### Calculated density and Debye temperature for crystals of space group C2/m

Below are 15 crystals of space group C2/m. Their density and Debye temperature come from calculations with MACE-MPA-0, run in MACE 0.3.16.

```
crystal     density (g/cm³)  elastic Debye temperature (K)
Na5Li2AgO4            2.792                            317
Li2YScS4              2.973                            387
Y2Si2O7               3.882                            539
Ti5CN4                5.305                            922
Ba2ZrRuO6             6.370                            415
HfCdCu2O4             6.770                            276
Mg2CdHg3O6            7.910                            241
V5WN6                 7.939                            588
ZrMo2N3               8.023                            446
TaNb4As5              8.439                            299
NbVNi6                8.586                            491
CoCu                  8.880                            412
RuSnPb2O6             9.047                            329
TaNb2CN2             10.134                            419
ZrHfN2               10.344                            515
```

For the density, the two ends of the range are ZrHfN2 and Na5Li2AgO4. ZrHfN2 sits at the top with 10.344 g/cm³, and Na5Li2AgO4 sits at the bottom with 2.792 g/cm³. Knowing the density of a crystal here tells us little about its Debye temperature. The two are not clearly related. Mg2CdHg3O6 has a density of 7.910 g/cm³ and V5WN6 one of 7.939 g/cm³, so the two are nearly equal in this respect. Their Debye temperature tells a different story: 241 K for Mg2CdHg3O6, 588 K for V5WN6. The 3 crystals that contain niobium have a mean density of 9.053 g/cm³. For the rest, the mean is 6.686 g/cm³. Calculations of this kind do not show whether all of these crystals can be made. Some of them exist only on paper.